Young's modulus, band gap and Debye temperature of crystals that contain sulfur

Listed here are the Young's modulus, band gap and Debye temperature of 14 crystals that contain sulfur. All values were obtained from r2SCAN calculations run in GPAW 26.7.0.

```
crystal         structure  Young's modulus (GPa)  band gap (eV)  elastic Debye temperature (K)
Li2S                 Pnma                   61.1          4.513                         505.34
Li2S         antifluorite                   81.2          3.878                         603.71
Mg4Se3S             P-43m                   49.4          3.404                         282.08
KLiS             P6_3/mmc                   52.5          3.383                         393.11
ZnAlCdAgS4            I-4                   62.6          2.069                         281.35
Ga2GeS              I-42d                   96.1          1.175                         340.22
Na2HgSnSe3S            Cm                   17.9          0.819                         129.45
MgHg2S3              P3m1                   43.9          0.666                         191.22
Ga2AgAsSeS         C222_1                   69.2          0.529                         263.11
Cd3TeS2              P3m1                   43.2          0.339                         192.54
In2Cu2SeS3             C2                   69.4          0.280                         271.11
HgS           zinc blende                   38.5          0.000                         155.46
NbS             NiAs type                  266.7          0.000                         527.72
Hg2SeS                R3m                   37.4          0.000                         147.76
```

Where a crystal has a higher Debye temperature than another, its Young's modulus is in most cases higher as well. An exception is found for KLiS and In2Cu2SeS3: KLiS has the higher Debye temperature of the two (393.11 K against 271.11 K), yet its Young's modulus is lower (52.5 GPa against 69.4 GPa). Calculations of this type do not establish that the crystals can be made, and a number of them exist only on paper.